# Crystals of space group R3m that contain chlorine: density, volume per atom, maximum atomic spin moment and lattice parameter c

Below are the density, volume per atom, maximum atomic spin moment and lattice parameter c of 7 crystals of space group R3m that contain chlorine. The values are results of PBE calculations carried out with VASP.

```
crystal      density (g/cm³)  volume per atom (Å³)  max. spin moment of an atom (μB)   c (Å)
Cs2MoBr3Cl3             3.68                35.449                               1.7  18.727
K2ReBr3Cl3              3.61                31.193                               2.3  17.869
K2MoBr3Cl3              3.11                30.837                               1.7  17.805
Na2MoBr3Cl3             2.94                30.672                               1.7  18.152
K2RuBr3Cl3              3.24                29.914                               1.4  17.650
MnCdAsCl                4.17                27.662                               4.1  21.160
CrCuAsCl                4.91                19.109                               3.0  20.467
```

For most crystals in the table, a larger maximum atomic spin moment corresponds to a larger lattice parameter c. The trend is broken by K2ReBr3Cl3 and Cs2MoBr3Cl3. With 2.3 μB, K2ReBr3Cl3 has a larger maximum atomic spin moment than Cs2MoBr3Cl3 with 1.7 μB, but the lattice parameter c of K2ReBr3Cl3 (17.869 Å) is smaller than that of Cs2MoBr3Cl3 (18.727 Å). Averaged over the 3 crystals that contain molybdenum, the maximum atomic spin moment is 1.7 μB, compared with 2.7 μB for the remaining crystals.